### Formation energy and band gap of crystals of space group C222_1

For 10 crystals of space group C222_1, the formation energy and band gap were calculated with VASP 6.6.1 at the PBEsol level and are given in the table.

| crystal | formation energy (eV/atom) | band gap (eV) |
|---|---|---|
| Ga3SbAs2 | −0.23 | 0.160 |
| AlGa2AsP2 | −0.42 | 1.350 |
| Fe3CoB4 | −0.44 | 0.000 |
| LaGaSb2 | −0.72 | 0.000 |
| CsCuBr3 | −1.07 | 0.255 |
| Na2ZnGeO4 | −1.77 | 2.602 |
| Na2CdSiO4 | −2.07 | 2.446 |
| Sc3TaO7 | −3.37 | 3.378 |
| La3TaO7 | −3.47 | 3.566 |
| Y3TaO7 | −3.53 | 3.501 |

A higher formation energy usually goes together with a smaller band gap in this table. This does not hold for AlGa2AsP2 and LaGaSb2: AlGa2AsP2 has the higher formation energy of the two, −0.42 eV/atom compared with −0.72 eV/atom, while its band gap of 1.350 eV is larger than the 0.000 eV of LaGaSb2.